**Crystals of two elements, calculated maximum zone-centre phonon frequency without LO shift, longitudinal speed of sound and elastic constant C44**

This section collects maximum zone-centre phonon frequency without LO shift, longitudinal speed of sound and elastic constant C44 for 16 crystals of two elements. All values are my own WC results from SIESTA 5.4.2.

\begin{tabular}{lrrrr}
\hline
crystal & structure & max. phonon at Γ, no LO shift (cm⁻¹) & longitudinal speed of sound (km/s) & C44 (GPa) \\
\hline
PbTe & rock salt & 52 & 3.160 & 13.56 \\
FeAu3 & Cu3Au type & 187 & 3.342 & 12.92 \\
InSb & wurtzite & 181 & 3.524 & 16.22 \\
LuAg & CsCl type & 122 & 3.643 & 51.07 \\
GaSb & wurtzite & 227 & 4.046 & 23.92 \\
YAg & CsCl type & 132 & 4.180 & 42.45 \\
Cd2Rh & P4/mmm & 235 & 4.399 & 59.96 \\
Li3Cu & Cu3Au type & 457 & 4.458 & 23.78 \\
AlSb & wurtzite & 322 & 4.716 & 23.17 \\
SrSi2 & CdI2 type & 414 & 5.492 & 45.22 \\
Ni3Pd & Cu3Au type & 300 & 5.931 & 133.37 \\
Ti3Cu & Pm-3n & 304 & 6.066 & 47.93 \\
HfO2 & P4\_2/mnm & 803 & 6.303 & 105.64 \\
SnO2 & P4\_2/mnm & 729 & 6.538 & 81.52 \\
NbP & I4\_1md & 392 & 7.327 & 108.54 \\
VMn & CsCl type & 255 & 7.646 & 97.41 \\
\hline
\end{tabular}

Crystals with a higher elastic constant C44 mostly have a higher longitudinal speed of sound as well. The tendency does not hold for LuAg and AlSb. Although LuAg has the higher elastic constant C44, 51.07 GPa compared with 23.17 GPa, its longitudinal speed of sound of 3.643 km/s is lower than the 4.716 km/s of AlSb. I find the largest value of elastic constant C44 for Ni3Pd, 133.37 GPa, and the smallest for FeAu3, 12.92 GPa. Among the 3 entries that contain antimony, the elastic constant C44 averages 21.10 GPa. The remaining crystals average 63.34 GPa. In the series AlSb 23.17 GPa, GaSb 23.92 GPa, InSb 16.22 GPa, the elastic constant C44 goes up at some steps and down at others.